# Computed values of mean nearest-neighbour distance and density for crystals of two elements

Calculations with WC, run in SIESTA, provide the mean nearest-neighbour distance and density of the 18 crystals of two elements listed below. Unlike the other columns, the mean atomic mass is determined by the formula alone and was not calculated.

```
crystal,structure,mean nearest-neighbour distance (Å),mean atomic mass (u),density (g/cm³)
Na5Li3,Im-3m,3.4132,17,0.92
SiO2,P6_322,1.6219,20,2.15
LiO,Pnma,1.7750,11,2.30
Na2O,antifluorite,2.4094,21,2.39
Si7Sn,R-3m,2.3994,39,3.01
SnO2,P6_222,1.9617,50,3.69
V3S4,P6_3/m,2.3319,40,4.12
GeO2,P3_221,1.7786,35,4.41
NiO,P4_2/mnm,1.8753,37,5.71
CuSe,P6_3/mmc,2.3724,71,5.90
CaZn5,P6/mmm,2.6553,61,6.08
InTe,Pnnm,2.9356,121,6.83
La2Sb,I4/mmm,3.2926,133,6.91
NiB,Cmcm,1.9371,35,7.30
InNi2,P6_3/mmc,2.5023,77,9.48
PbO2,Pa-3,2.2231,80,9.84
HfN,WC type,2.2851,96,13.57
AgAu3,Cu3Au type,2.8850,175,17.09
```

Among the crystals in the table, AgAu3 has the highest density, at 17.09 g/cm³, while Na5Li3 has the lowest, at 0.92 g/cm³. As a rule, those crystals whose density is higher also have a mean atomic mass that is higher. Not every pair follows the trend. NiB, whose density is higher than that of SnO2 (7.30 g/cm³ versus 3.69 g/cm³), has a mean atomic mass of 35 u, which is lower than the 50 u found for SnO2. The lower density of SnO2 compared with NiB, despite its heavier atoms, follows from the volume per atom, which is 22.606 Å³ for SnO2 and 7.906 Å³ for NiB. The same irregularity appears in the comparison of InNi2 with InTe, where InNi2 combines the higher density (9.48 g/cm³, against 6.83 g/cm³) with a mean atomic mass that is lower (77 u, against 121 u). Because each atom of InTe occupies 29.479 Å³, compared with 13.557 Å³ in InNi2, InTe is less dense even though its atoms are heavier.